Distance to the site's neighbours and density of states near the Fermi level for a set of selenium-doped crystals

Below are the distance to the site's neighbours and density of states near the Fermi level of 16 selenium-doped crystals. All values come from PBEsol calculations run in Quantum ESPRESSO 7.5.

```
crystal,crystal structure,defect,mean distance to neighbours (Å),DOS within 0.4 eV of the Fermi level (states/eV per atom)
Ta2N,CdI2 type,"Se-doped, cell of 27 atoms",2.40,0.45
YSb,rock salt,"Se-doped, cell of 32 atoms",3.01,0.18
HfN,rock salt,"Se-doped, cell of 32 atoms",2.49,0.29
Zr2CS,P6_3/mmc,"Se-doped, cell of 32 atoms",2.70,0.23
TiN,I4/mmm,"Se-doped, −0.75% biaxial strain in the (001) plane, cell of 32 atoms",2.33,0.40
Ti2CN,P4/mmm,"Se-doped, cell of 32 atoms",2.34,0.35
HfTiN2,P4/mmm,"Se-doped, cell of 32 atoms",2.46,0.38
TaNb2N3,P-6m2,"Se-doped, cell of 24 atoms",2.38,0.13
B3AsN2,P3m1,"Se-doped, cell of 24 atoms",2.04,0.14
ZrHfN2,P4/mmm,"Se-doped, cell of 32 atoms",2.51,0.31
AlGa2Sb2P,P3m1,"Se-doped, cell of 24 atoms",2.58,0.18
TaNbN2,Pmm2,"Se-doped, cell of 24 atoms",2.38,0.12
Sc2ZrAs2S2,Pmmm,"Se-doped, cell of 28 atoms",2.71,0.36
CuS,P6_3/mmc,"Se-doped, cell of 36 atoms",2.32,0.30
InPd5P,P4/mmm,"Se-doped, cell of 28 atoms",2.48,0.26
TiTaCN,R3m,"Se-doped, cell of 28 atoms",2.46,0.39
```

No clear connection between density of states near the Fermi level and distance to the site's neighbours appears in these results. For the rest of the table the mean density of states near the Fermi level is 0.25 states/eV per atom, whereas the 4 crystals that contain titanium average 0.38 states/eV per atom.